Calculated band gap, volume per atom and formation energy of crystals of space group C2/m that contain oxygen

Calculated values of the band gap, volume per atom and formation energy are reported for 14 crystals of space group C2/m that contain oxygen. The unnamed code was used throughout, with PBEsol as the method. Unlike the other columns, the mean atomic mass is determined by the composition alone and was not calculated.

| crystal | band gap (eV) | volume per atom (Å³) | formation energy (eV/atom) | mean atomic mass (u) |
|---|---|---|---|---|
| Sc2Al2SiO8 | 3.804 | 10.123 | −3.08 | 23.07 |
| ScGaO3 | 3.458 | 11.718 | −2.78 | 32.54 |
| Li2Nb4O11 | 2.704 | 13.680 | −2.58 | 33.03 |
| Na2Nb4O11 | 2.695 | 14.555 | −2.59 | 34.92 |
| SnSiO4 | 2.696 | 19.194 | −2.05 | 35.13 |
| Ba2MoSnP4O16 | 0.000 | 14.091 | −2.44 | 36.22 |
| Li5In3O4 | 0.000 | 14.577 | −1.14 | 36.93 |
| NbGaO4 | 3.597 | 12.445 | −2.40 | 37.77 |
| MgSb2O6 | 1.375 | 12.459 | −1.62 | 40.42 |
| Sr4GeSnO8 | 2.829 | 13.738 | −2.51 | 47.84 |
| Sr4IrSbO8 | 0.000 | 14.225 | −2.19 | 56.60 |
| Co2CuBiO4 | 0.000 | 11.219 | −0.86 | 56.80 |
| W2S5O | 0.000 | 26.065 | −0.41 | 68.00 |
| Rb2CuAuO2 | 1.145 | 25.149 | −0.88 | 77.24 |

- In most cases, the formation energy is lower where the band gap is larger.
- A deviation is observed for NbGaO4 compared with Na2Nb4O11. Its band gap is larger (3.597 eV against 2.695 eV), but its formation energy (−2.40 eV/atom) is higher than that of Na2Nb4O11 (−2.59 eV/atom).
- Another deviation is observed for MgSb2O6, whose band gap is larger than that of Ba2MoSnP4O16 (1.375 eV versus 0.000 eV). Nevertheless, the formation energy obtained for MgSb2O6, −1.62 eV/atom, is higher than the −2.44 eV/atom found for Ba2MoSnP4O16.